Results for crystals of space group P1: formation energy, shear modulus and mean nearest-neighbour distance

For 11 crystals of space group P1, the formation energy, shear modulus and mean nearest-neighbour distance were calculated with PET-OMat-S using UPET, and the results are gathered in the following table.

| crystal | formation energy (eV/atom) | shear modulus (GPa) | mean nearest-neighbour distance (Å) |
|---|---|---|---|
| Sc2Nb2AgAu | -0.126 | 33.07 | 2.879 |
| Ba4SnPb3S8 | -1.320 | 14.44 | 2.841 |
| Al2GaInSb4 | -0.127 | 24.67 | 2.715 |
| In12Bi2SbAs3P6 | -0.133 | 22.97 | 2.637 |
| Li2AlGaTe2Se2 | -0.832 | 15.26 | 2.532 |
| Al7Sb2As2P3 | -0.421 | 38.47 | 2.448 |
| Al7SbAs3P3 | -0.479 | 40.24 | 2.430 |
| Li4SiGeS6 | -0.993 | 16.97 | 2.237 |
| Mg4SiGe3N8 | -0.778 | 90.16 | 1.891 |
| HfZn4Si2GeN8 | -0.692 | 85.33 | 1.868 |
| Al3In2BN6 | -0.803 | 109.50 | 1.821 |

As a rough tendency, rather than a strict rule, the shear modulus is lower for those crystals whose mean nearest-neighbour distance is larger. The comparison between Sc2Nb2AgAu and Li2AlGaTe2Se2 does not fit this picture. The mean nearest-neighbour distance of Sc2Nb2AgAu is 2.879 Å, larger than the 2.532 Å of Li2AlGaTe2Se2, but the shear modulus of Sc2Nb2AgAu is higher, at 33.07 GPa compared with 15.26 GPa. For the 3 crystals that contain nitrogen, the shear modulus averages 95.00 GPa, whereas for the remaining crystals it averages 25.76 GPa. The highest shear modulus in the table is found for Al3In2BN6, namely 109.50 GPa, and the lowest for Ba4SnPb3S8, namely 14.44 GPa.

Whether all of these crystals can be prepared is not something these calculations reveal, and several of them exist so far only on paper.